Calculated band gap, electron affinity and ionisation energy for films that contain arsenic

Each of the 7 films that contain arsenic in the table was calculated with HSEsol in the unnamed code, and the columns give the band gap, electron affinity and ionisation energy that came out. Before these calculations, the structures had already been relaxed with PBE.

```
crystal	crystal structure	film	band gap (eV)	electron affinity (eV)	ionisation energy (eV)
GaInAs2(11-20)	R3m	4.2 Å	2.17	3.5	5.7
AlGa2In2As5(11-20)	R3m	4.2 Å	2.27	3.5	5.8
AlIn4Sb3As2(11-20)	R3m	4.5 Å	1.84	3.6	5.4
Al9SbAs2N6(100)	–	10 Å, Sb at the surface	1.99	3.7	5.6
GaIn2Sb2As(010)	Cm	9.0 Å	1.34	3.7	5.1
Ga3SbAs2(11-20)	P3m1	10.4 Å	1.24	3.9	5.2
InAs(110)	zinc blende	19.6 Å	0.72	4.5	5.2
```

A larger band gap is usually found in the crystals with a higher ionisation energy, although not in every case. An example that breaks the trend is InAs(110), which has a higher ionisation energy than GaIn2Sb2As(010) (5.2 eV and 5.1 eV) but a band gap that is smaller (0.72 eV and 1.34 eV).